### Results for crystals that contain potassium: band gaps

Values of band gaps were calculated for 9 crystals that contain potassium using HSE06+D3(BJ) in VASP and are tabulated here. Geometries come from a prior relaxation with PBE. No calculation is needed for the mean atomic mass, which is fixed by the formula.

\begin{tabular}{lrrr}
\hline
crystal & structure & band gap (eV) & mean atomic mass (u) \\
\hline
K2AgAs & Cmcm & 1.7 & 65.2 \\
KInTe2 & I4/mcm & 1.8 & 102.3 \\
Rb2K2Se3S3 & Cm & 1.8 & 58.2 \\
K2AgP & Cmcm & 1.8 & 54.3 \\
K6Br4O & R-3c & 2.9 & 51.8 \\
RbKH2 & R-3m & 4.2 & 31.6 \\
K2Si2Pb2O7 & P-3 & 4.3 & 50.8 \\
K2BrCl & P4/mmm & 5.2 & 48.4 \\
KBH4 & F-43m & 7.5 & 9.0 \\
\hline
\end{tabular}

KBH4 shows the largest band gap in the table (7.5 eV). The smallest band gap belongs to K2AgAs (1.7 eV). There is an inverse tendency: where the band gap is larger, the mean atomic mass is usually lower. Compare KInTe2 and K2AgAs: the band gap is 1.8 eV for KInTe2 and 1.7 eV for K2AgAs, so KInTe2 has the larger band gap. Its mean atomic mass is nevertheless higher, at 102.3 u against 65.2 u.